### Volume per atom and band gap of crystals of space group P312

Here we turn to 8 crystals of space group P312, whose volume per atom and band gap were calculated with PBEsol. All calculations were made in the unnamed code, and the table below sets out the results.

```
crystal	volume per atom (Å³)	band gap (eV)
ZrHfMo4N6	10.409	0.0
ZrMoN2	10.848	0.0
CdCu2SnO4	13.825	0.0
TaAl10W	15.540	0.0
Si3GeO8	16.219	4.6
CuAuSn2	20.443	0.0
GeSn3O8	22.078	2.1
Ti3GeO8	23.133	3.6
```

A larger volume per atom mostly goes together with a larger band gap in this table, although some crystals depart from this. Compare GeSn3O8 with Si3GeO8. The volume per atom is 22.078 Å³ for GeSn3O8 and 16.219 Å³ for Si3GeO8, so that of GeSn3O8 is larger. Even so, the band gap of GeSn3O8, 2.1 eV, is smaller than that of Si3GeO8, 4.6 eV. The largest volume per atom in the table belongs to Ti3GeO8 (23.133 Å³), the smallest to ZrHfMo4N6 (10.409 Å³).